Calculated electron affinity, band gap and ionisation energy for films with (010) faces

I ran PBEsol calculations in GPAW for 7 films with (010) faces and collected their electron affinity, band gap and ionisation energy in the table below. Structure relaxation was done earlier, with r2SCAN.

<table>
<tr><th>crystal</th><th>crystal structure</th><th>film</th><th>electron affinity (eV)</th><th>band gap (eV)</th><th>ionisation energy (eV)</th></tr>
<tr><td>ZnHg2Te3(010)</td><td>Imm2</td><td>13.8 Å</td><td>4.38</td><td>0.606</td><td>4.987</td></tr>
<tr><td>PbSnS2(010)</td><td>Amm2</td><td>8.2 Å</td><td>4.08</td><td>1.053</td><td>5.136</td></tr>
<tr><td>Al2GaAsP2(010)</td><td>Imm2</td><td>3.9 Å</td><td>3.49</td><td>2.077</td><td>5.571</td></tr>
<tr><td>Al2GaSb2As(010)</td><td>Imm2</td><td>19.1 Å</td><td>4.14</td><td>0.512</td><td>4.656</td></tr>
<tr><td>BeCd4Te3Se2(010)</td><td>Cm</td><td>4.3 Å</td><td>3.30</td><td>2.336</td><td>5.636</td></tr>
<tr><td>Ga4Sb3As(010)</td><td>Cm</td><td>4.3 Å</td><td>3.67</td><td>1.147</td><td>4.822</td></tr>
<tr><td>Ga3In2As5(010)</td><td>Cm</td><td>8.2 Å</td><td>3.82</td><td>1.076</td><td>4.897</td></tr>
</table>

As a rule in this table, a larger band gap goes together with a higher ionisation energy. One pair that does not fit is Ga4Sb3As(010) (band gap 1.147 eV, ionisation energy 4.822 eV) and ZnHg2Te3(010) (band gap 0.606 eV, ionisation energy 4.987 eV). The band gap of Ga4Sb3As(010) is larger, and still its ionisation energy is lower.